**Density of states near the Fermi level and Fermi velocity of crystals of two elements from calculation**

Below are 17 crystals of two elements. Their density of states near the Fermi level and Fermi velocity come from optB86b-vdW calculations carried out in VASP 6.6.1.

\begin{tabular}{lrrr}
\hline
crystal & structure & DOS within 0.2 eV of the Fermi level (states/eV per atom) & mean Fermi velocity (×10⁵ m/s) \\
\hline
Cu3Ag & I4/mmm & 0.290 & 11.0 \\
InSe & rock salt & 0.502 & 8.4 \\
NiSi & Pmmn & 0.288 & 5.9 \\
In3Pb & Cmmm & 0.442 & 10.6 \\
ZnAl & Cmmm & 0.372 & 13.3 \\
InS & rock salt & 0.500 & 7.6 \\
Ga2Au & antifluorite & 0.322 & 11.2 \\
NiSn & NiAs type & 0.545 & 6.8 \\
NbW & Cmmm & 0.623 & 7.5 \\
ZrTe & zinc blende & 1.652 & 2.4 \\
NbC & rock salt & 0.370 & 8.0 \\
ZrHf & P-3m1 & 0.912 & 3.3 \\
TaW3 & Cu3Au type & 1.396 & 3.5 \\
RuMo & R-3m & 1.033 & 5.6 \\
ZnFe & CsCl type & 1.095 & 2.8 \\
MnPd & CsCl type & 0.567 & 5.9 \\
Si2Sn & I4/mmm & 0.474 & 11.9 \\
\hline
\end{tabular}

Among these crystals, NiSi has the lowest density of states near the Fermi level, 0.288 states/eV per atom, while that of ZrTe is highest, 1.652 states/eV per atom. A higher density of states near the Fermi level tends to go with a lower Fermi velocity in this table. The tendency does not hold for Si2Sn and NiSi. Although Si2Sn has the higher density of states near the Fermi level, 0.474 states/eV per atom compared with 0.288 states/eV per atom, its Fermi velocity of 11.9 ×10⁵ m/s is higher than the 5.9 ×10⁵ m/s of NiSi. The density of states near the Fermi level is 0.372 states/eV per atom for ZnAl and 0.370 states/eV per atom for NbC, nearly the same. The Fermi velocity, however, is 13.3 ×10⁵ m/s for ZnAl and 8.0 ×10⁵ m/s for NbC.